### A table of crystals that contain oxygen with their minimum direct gap and formation energy

We start from a table of 13 crystals that contain oxygen. The columns give the minimum direct gap and formation energy, which were obtained from PBEsol calculations run in ABINIT. Calculations like these do not show whether all of these crystals can be made, and some of them exist only on paper.

```
crystal	structure	minimum direct gap (eV)	formation energy (eV/atom)
Al3BiO6	Cm	0.446	-2.37
GeSn3O8	Pmmm	0.699	-1.66
LiCuO	Cmme	1.199	-1.05
Cs2TaNbO6	Fm-3m	1.549	-2.44
AlInO3	C2/m	2.103	-2.24
KNbO3	cubic perovskite	2.184	-2.60
AlGa2InO6	P-3m1	2.229	-2.04
In2PbO4	Ama2	2.443	-1.28
Ba2ScNbO6	Fm-3m	2.732	-3.22
LiTi2BiO6	R3	2.815	-2.52
Ba3HfSnO7	I4mm	3.122	-2.84
BaCaHf2O6	Pm	3.788	-3.39
SiO2	I-42d	5.856	-2.87
```

In most rows, the minimum direct gap is smaller when the formation energy is higher. This is a tendency rather than a strict rule. Compare In2PbO4 and Al3BiO6. In2PbO4 has the higher formation energy, -1.28 eV/atom against -2.37 eV/atom. But its minimum direct gap, 2.443 eV, is larger than the 0.446 eV of Al3BiO6. Of all the crystals listed, SiO2 has the largest minimum direct gap, 5.856 eV, while Al3BiO6 has the smallest, 0.446 eV. Compare Ba3HfSnO7 and SiO2. Their formation energy is nearly the same (-2.84 eV/atom and -2.87 eV/atom), but their minimum direct gap differs clearly: 3.122 eV against 5.856 eV.